Bulk modulus and band gap across crystals of two elements

What follows is a table of 9 crystals of two elements. The bulk modulus and band gap in it were calculated at the PBEsol+D3(BJ) level with the unnamed plane-wave code. The mean atomic mass column needs no calculation at all, since the formula fixes it.

\begin{tabular}{lrrrr}
\hline
crystal & structure & mean atomic mass (u) & bulk modulus (GPa) & band gap (eV) \\
\hline
ZnF2 & rutile & 34 & 113 & 3.46 \\
CoSb3 & skutterudite & 106 & 107 & 0.39 \\
MoPt2 & Immm & 162 & 330 & 0.00 \\
Li2Se & antifluorite & 31 & 40 & 2.75 \\
CoF2 & rutile & 32 & 125 & 0.03 \\
BaS3 & P-42\_1m & 58 & 47 & 1.32 \\
MgB2 & AlB2 type & 15 & 154 & 0.00 \\
LaN & rock salt & 76 & 135 & 0.00 \\
NaBr & rock salt & 51 & 25 & 4.25 \\
\hline
\end{tabular}

As a rough rule, crystals with a higher bulk modulus here tend to have a smaller band gap, though not in every case. For ZnF2 and BaS3, the bulk modulus is 113 GPa and 47 GPa, and the band gap is 3.46 eV and 1.32 eV. Here the crystal with the higher bulk modulus has the larger band gap, against the tendency.